For 13 films that contain silicon, surface energy and mean nearest-neighbour distance were calculated with PET-OMAD-S in UPET 0.3.1 and are tabulated below.

| crystal | crystal structure | film | surface energy (J/m²) | mean nearest-neighbour distance (Å) |
|---|---|---|---|---|
| Si2GeSn(110) | P4/mmm | 13.6 Å | 0.42 | 2.606 |
| CaSi2(11-20) | CdI2 type | 7.8 Å | 0.77 | 2.605 |
| HfPtSi2(100) | Pmn2_1 | 6.2 Å | 1.33 | 2.520 |
| NbW2Si6(001) | C2/m | 4.5 Å | 2.42 | 2.508 |
| W3Si4Ge2(100) | C2/m | 11.9 Å | 2.66 | 2.496 |
| LaCu2Si2(100) | I4/mmm | 8.2 Å | 1.34 | 2.488 |
| TiIrSi2(100) | P2_1/m | 9.2 Å | 1.18 | 2.420 |
| Pt2SiGe(001) | P2_1/c | 11.0 Å | 1.46 | 2.407 |
| ZnSiBiAs(11-20) | R3m | 4.2 Å | 0.50 | 2.397 |
| PtSi(100) | Pnma | 5.7 Å | 1.63 | 2.368 |
| GaSiO3(11-20) | P-31m | 7.0 Å | 1.18 | 1.753 |
| SiGeO4(001) | P2/c | 9.3 Å | 1.55 | 1.719 |
| ZnSi2SnO6(001) | C2/c | 7.7 Å | 0.78 | 1.698 |

Here the mean nearest-neighbour distance and the surface energy are not clearly related.